# Summary of minimum optical phonon frequency, maximum zone-centre phonon frequency without LO shift and density for crystals that contain oxygen

Calculated values of minimum optical phonon frequency, maximum zone-centre phonon frequency without LO shift and density are given below for 16 crystals that contain oxygen. All were obtained with SevenNet-0+D3(BJ) in SevenNet.

```
crystal             min. optical phonon at Γ (cm⁻¹)  max. phonon at Γ, no LO shift (cm⁻¹)  density (g/cm³)
Lu4NbInO10 (Cc)                                  37                                859.58              7.3
MgZr2O5 (Cmcm)                                   82                                690.33              4.3
AlGaBi2O6 (P-6m2)                                58                                745.16              7.7
ZnGaTlO4 (R3m)                                   70                                596.76              7.6
Ba2TaBiO6 (R-3)                                  28                                758.07              7.9
LaScPbO4 (I4mm)                                 −66                                548.79              7.3
KScZr2O6 (Amm2)                                 −69                                787.63              4.2
In4SiSnO10 (Amm2)                              −282                                780.84              5.9
Mg2CdSnO4 (Pm)                                   81                                597.18              5.6
HfGeO4 (I4_1/a)                                 124                                742.53              8.4
La2AlInO6 (R-3)                                  55                                690.90              6.8
YAlO3 (I4/mcm)                                 −154                                787.14              5.4
HfZn2O4 (spinel)                                105                                778.33              7.5
TiSiN2O (Cc)                                    136                                914.31              2.8
HfTiPb2O6 (P2_1/c)                             −176                                797.15              9.4
BaHf2PbO6 (Imm2)                                −37                                800.49              9.2
```

At the ends of the range of the density stand HfTiPb2O6 (9.4 g/cm³) and TiSiN2O (2.8 g/cm³). No consistent tendency linking the density to the minimum optical phonon frequency is observed in the table. Averaged over the 4 crystals that contain hafnium, the density is 8.6 g/cm³. For the remaining crystals the average is 6.1 g/cm³. Negative entries in the phonon frequency table stand for imaginary frequencies, which indicate that the structure is not stable in the form given. These results do not show that every crystal listed can be made. Some of them exist only on paper.